Table of change in volume per atom and distance to the site's neighbours for point defects in crystals that contain antimony

This table covers 13 point defects in crystals that contain antimony. The change in volume per atom and distance to the site's neighbours shown for each were calculated with SevenNet-l3i5, with SevenNet 0.13.0 as the code.

<table>
<tr><th>crystal</th><th>crystal structure</th><th>defect</th><th>change in volume (%)</th><th>mean distance to neighbours (Å)</th></tr>
<tr><td>K6BiSbS8</td><td>Cm</td><td>16.7% Sr</td><td>-2.2</td><td>3.6298</td></tr>
<tr><td>Ca3SbN</td><td>Pm-3m</td><td>As-doped, cell of 35 atoms</td><td>-0.9</td><td>3.4051</td></tr>
<tr><td>Ag12Sn3Sb</td><td>Pmm2</td><td>4.17% Mg</td><td>0.4</td><td>3.0300</td></tr>
<tr><td>Ga2In3Sb5</td><td>R3m</td><td>11.1% Cd</td><td>-0.1</td><td>2.8186</td></tr>
<tr><td>LaPd2Sb2</td><td>P4/nmm</td><td>25% Li</td><td>0.9</td><td>2.7532</td></tr>
<tr><td>Cs3Sb2Br9</td><td>P-3m1</td><td>Ge-doped, cell of 28 atoms</td><td>-2.6</td><td>2.7371</td></tr>
<tr><td>AlGa3Sb4</td><td>P3m1</td><td>6.25% Sn</td><td>-0.2</td><td>2.6937</td></tr>
<tr><td>In5Sb2As3</td><td>Cm</td><td>10% Hg</td><td>-0.5</td><td>2.6894</td></tr>
<tr><td>Al8SbAs7</td><td>C2</td><td>7.14% Sn</td><td>2.1</td><td>2.6742</td></tr>
<tr><td>Al2GaInSb2As2</td><td>Pm</td><td>25% S, +1.2% biaxial strain in the (001) plane</td><td>-0.6</td><td>2.6659</td></tr>
<tr><td>IrSb3</td><td>Im-3</td><td>Rh-doped, cell of 32 atoms</td><td>-0.1</td><td>2.6475</td></tr>
<tr><td>Ga2InSb2As</td><td>P3m1</td><td>P-doped, cell of 24 atoms</td><td>-1.3</td><td>2.5316</td></tr>
<tr><td>Ga5InSb5P</td><td>Pmm2</td><td>10% Si</td><td>-0.3</td><td>2.4680</td></tr>
</table>

The change in volume per atom and the distance to the site's neighbours appear unrelated in this table, at least in any clear way.